The table contains 10 crystals that contain chromium together with their Fermi velocity and maximum atomic spin moment, which were calculated with r2SCAN in GPAW. All crystals had first been relaxed with PBEsol, and these structures were then used for the calculations. The mean atomic mass was not calculated in the runs. It was worked out from the chemical formula.

| crystal | structure | mean atomic mass (u) | mean Fermi velocity (×10⁵ m/s) | max. spin moment of an atom (μB) |
|---|---|---|---|---|
| CrFeSe2 | P-3m1 | 66.45 | 2.4 | 3.09 |
| CrGaFeCo | F-43m | 59.12 | 2.8 | 2.73 |
| CrCdFeCo | F-43m | 69.80 | 3.0 | 2.99 |
| Cr2SbTe | P-6m2 | 88.34 | 4.7 | 3.21 |
| ZnCrFeCo | F-43m | 58.04 | 1.9 | 2.90 |
| CrPt | P4/mmm | 123.54 | 4.3 | 2.51 |
| HfCrSb2 | P-3m1 | 118.50 | 4.1 | 2.98 |
| CrFeCoCu | F-43m | 57.58 | 1.6 | 3.03 |
| ZnCrTe2 | R-3m | 93.14 | 4.6 | 3.32 |
| CrFeCoAg | F-43m | 68.66 | 2.4 | 3.14 |

At the top end, the maximum atomic spin moment of ZnCrTe2 was 3.32 μB. At the bottom end was CrPt, with a maximum atomic spin moment of 2.51 μB. Within this set of crystals, maximum atomic spin moment and Fermi velocity showed no clear connection.